We calculate the transverse speed of sound, Poisson's ratio and Young's modulus of 17 crystals of space group P-4m2 that contain tin. We use PET-OMat-S and run the calculations in UPET. The table below shows the results. We list the mean atomic mass for comparison. It comes from the formula, not from the calculations.

```
crystal     transverse speed of sound (km/s)  Poisson's ratio  mean atomic mass (u)  Young's modulus (GPa)
Si14GeSn                                4.41            0.220                    37                    135
Si11Sn                                  4.42            0.227                    36                    132
Si2GeSn                                 3.13            0.231                    62                    100
SiGeSn2                                 2.53            0.233                    85                     76
HfSnS4                                  2.28            0.234                    71                     63
SiGe2Sn                                 2.72            0.237                    73                     87
ZrSnS4                                  2.47            0.238                    56                     58
PtSnS4                                  2.28            0.240                    74                     69
TiSnS4                                  2.63            0.241                    49                     63
SiSn3                                   2.28            0.241                    96                     64
Si3Sn                                   3.46            0.246                    51                    106
SnC3                                    3.99            0.288                    39                    254
Mg2Cu2SnSb                              2.39            0.289                    69                     84
ZrHfPd2Sn2                              2.44            0.297                   120                    143
Ti2FeNiSn2                              2.35            0.347                    75                    103
InPtSn                                  1.56            0.371                   143                     69
HfGe2Sn                                 1.03            0.440                   111                     19
```

SnC3 has the highest Young's modulus in the table, at 254 GPa. HfGe2Sn has the lowest, at 19 GPa. The transverse speed of sound and the Young's modulus tend to rise together. A higher transverse speed of sound usually goes with a higher Young's modulus. An exception is Si2GeSn against ZrHfPd2Sn2: Si2GeSn has the higher transverse speed of sound of the two (3.13 km/s against 2.44 km/s), yet its Young's modulus of 100 GPa is lower than that of ZrHfPd2Sn2 (143 GPa).